The Debye temperature, maximum zone-centre phonon frequency without LO shift and Poisson's ratio tabulated here were calculated for 8 crystals that contain tin. The calculations used SevenNet-0 and were run in SevenNet 0.13.0.

```
crystal    structure  elastic Debye temperature (K)  max. phonon at Γ, no LO shift (cm⁻¹)  Poisson's ratio
HfSi2SnO8      I-4m2                         581.47                                   967           0.3040
CaSn2PbO6     P4/mmm                         467.13                                   744           0.2763
SrSnSO2       P4/mmm                         428.23                                   551           0.2662
V10Si3Sn3      P-62m                         368.80                                   423           0.3502
Si3Ge3SnC         Cm                         294.06                                   645           0.3370
SiSn            Imm2                         216.08                                   429           0.3600
NiAgSn2        P-3m1                         198.18                                   181           0.3845
PtSnSeS3        Ima2                         177.50                                   313           0.2801
```

In terms of maximum zone-centre phonon frequency without LO shift, HfSi2SnO8 (967 cm⁻¹) and NiAgSn2 (181 cm⁻¹) mark the two ends of the range. The Debye temperature and the maximum zone-centre phonon frequency without LO shift broadly rise together: entries whose Debye temperature is higher mostly have a maximum zone-centre phonon frequency without LO shift that is higher too. An exception is SrSnSO2 compared with Si3Ge3SnC: although the Debye temperature of SrSnSO2 is higher (428.23 K against 294.06 K), its maximum zone-centre phonon frequency without LO shift is lower (551 cm⁻¹ against 645 cm⁻¹). Among the crystals that contain oxygen, 3 in all, the mean maximum zone-centre phonon frequency without LO shift comes to 754 cm⁻¹, whereas the other entries give a mean of 398 cm⁻¹.